### Crystals that contain nitrogen and their shear modulus, minimum direct gap and density

Calculations with r2SCAN+D3(BJ) in the unnamed plane-wave code provided the shear modulus, minimum direct gap and density for the 7 crystals that contain nitrogen in the following table.

```
crystal     structure  shear modulus (GPa)  minimum direct gap (eV)  density (g/cm³)
Ca6GaN5      P6_3/mcm                35.96                     1.16              3.1
YScInN3          P3m1               114.31                     2.39              6.3
HgH4C3NCl2        P-1                 6.05                     3.05              3.6
Sc4AlGaN6        C2/m               152.82                     1.92              4.8
TeH4CN2        P2_1/c                 4.70                     3.64              2.5
HgH4C3Br2N        P-1                 5.02                     2.92              4.1
Sc3In2N5       I4/mmm               139.09                     0.75              6.1
```

In general, a higher shear modulus goes with a smaller minimum direct gap in this table, though not in every case. For YScInN3 and Ca6GaN5, the tendency is reversed. Although YScInN3 has the higher shear modulus (114.31 GPa against 35.96 GPa), its minimum direct gap of 2.39 eV is larger than that of Ca6GaN5, 1.16 eV.